**Results for crystals of space group I-4, effective hole mass, minimum optical phonon frequency and maximum zone-centre phonon frequency without LO shift**

The table below gives the effective hole mass, minimum optical phonon frequency and maximum zone-centre phonon frequency without LO shift of 14 crystals of space group I-4, all calculated with PBEsol in GPAW 26.7.0.

```
crystal,hole mass (mₑ),min. optical phonon at Γ (cm⁻¹),"max. phonon at Γ, no LO shift (cm⁻¹)"
Mg2SiSnN4,1.1,225.24,775.4
Si9Ge,0.2,145.70,502.5
Al5AsP4,0.3,133.71,430.9
AlPO4,4.9,122.20,1087.0
Si4Ge5Sn,0.1,92.70,400.3
ZnIn2S4,0.4,81.32,327.6
LiZnPS4,0.9,78.04,544.7
Ga2CdSe4,0.3,62.70,266.4
AlGaCu2Se4,0.2,61.23,343.2
AlIn4SbP4,0.2,61.11,398.1
ZnAgPS4,0.7,55.02,528.2
LaPS4,0.8,50.80,554.3
Ga2HgSe4,0.2,48.82,267.3
LiZnPSe4,0.7,46.56,428.3
```

The effective hole mass is largest for AlPO4 (4.9 mₑ) and smallest for Si4Ge5Sn (0.1 mₑ). In most cases, the crystal with the larger effective hole mass also has the higher maximum zone-centre phonon frequency without LO shift. Ga2CdSe4 and Si4Ge5Sn go against this. The effective hole mass of Ga2CdSe4 is larger (0.3 mₑ against 0.1 mₑ), but its maximum zone-centre phonon frequency without LO shift is lower (266.4 cm⁻¹ against 400.3 cm⁻¹).